## Crystals that contain zirconium: minimum direct gap and effective hole mass

In VASP, with mBJ, the minimum direct gap and effective hole mass were calculated for 13 crystals that contain zirconium, and the table reports the results. Before these calculations, all structures were relaxed with PBE. From the formula alone follows the mean atomic mass, which is therefore not a calculated quantity.

```
crystal     structure  mean atomic mass (u)  minimum direct gap (eV)  hole mass (mₑ)
Zr2HfSiO8        Pmm2                  43.1                      3.0            1.59
SrZrAl2O6       I-42m                  32.9                      3.8            1.20
ZrTiSn2O6        Pmm2                  47.3                      2.6            0.65
ZrTiGe2O6        Pmm2                  38.0                      2.9            0.93
ZrSiN2O            Cc                  32.7                      4.2            2.51
NaLaZr2O6       I-42m                  44.0                      4.1            1.62
Zr2HfGeO8        Pmm2                  46.8                      2.2            1.59
ZrHfO4          P-4m2                  55.6                      5.4            1.59
ZrHf2Pb3O9       Cmm2                  80.9                      3.7            0.74
ZrHfSi2O8       I-4m2                  37.8                      5.9            2.95
ZrSnPb2O6         R3m                  72.0                      3.9            1.10
ZrTiPb2O6          Cm                  64.9                      3.3            0.67
MgZr2ZnO6          R3                  36.8                      5.4            2.29
```

The largest minimum direct gap in the table belongs to ZrHfSi2O8 (5.9 eV), the smallest to Zr2HfGeO8 (2.2 eV). The minimum direct gap and the effective hole mass tend to rise together: crystals with a larger minimum direct gap mostly show a larger effective hole mass.

An exception is ZrHf2Pb3O9 against Zr2HfGeO8: ZrHf2Pb3O9 has the larger minimum direct gap of the two (3.7 eV against 2.2 eV), yet its effective hole mass of 0.74 mₑ is smaller than that of Zr2HfGeO8 (1.59 mₑ). Of the entries, 3 contain titanium, and their mean minimum direct gap is 2.9 eV, compared with 4.2 eV for the remaining crystals.